Results for films that contain phosphorus: surface energy, electron affinity, minimum direct gap and ionisation energy

The following 8 films that contain phosphorus were calculated with r2SCAN in VASP 6.6.1. The table gives their surface energy, electron affinity, minimum direct gap and ionisation energy.

| crystal | crystal structure | film | surface energy (J/m²) | electron affinity (eV) | minimum direct gap (eV) | ionisation energy (eV) |
|---|---|---|---|---|---|---|
| AlP(110) | zinc blende | 9.7 Å | 1.05 | 4.6 | 1.60 | 5.97 |
| BeCdSn2P4(100) | I-4 | 8.5 Å | 0.89 | 3.9 | 1.15 | 4.97 |
| In3AsP2(11-20) | P3m1 | 6.4 Å | 0.70 | 4.5 | 1.14 | 5.33 |
| Ca2PI(11-20) | R-3m | 17.2 Å | 0.78 | 2.2 | 1.74 | 3.95 |
| Ba3P4(010) | Fdd2 | 18.3 Å | 0.52 | 2.3 | 0.62 | 2.87 |
| CsCd4P3(11-20) | R-3m | 8.7 Å | 0.44 | 3.3 | 0.86 | 4.15 |
| CaZn2P2(10-11) | P-3m1 | 12.3 Å | 1.06 | 3.8 | 1.35 | 5.03 |
| NaSnP(11-20) | P6_3mc | 7.9 Å | 0.62 | 2.6 | 1.20 | 3.80 |

Of the crystals in the table, AlP(110) has the largest electron affinity, at 4.6 eV, and Ca2PI(11-20) has the smallest electron affinity, at 2.2 eV. Ranked by electron affinity, the crystals largely follow the same ranking in ionisation energy, but the match is not exact. BeCdSn2P4(100) is an exception to this: its electron affinity is larger than that of CaZn2P2(10-11) (3.9 eV against 3.8 eV), yet its ionisation energy is lower (4.97 eV against 5.03 eV).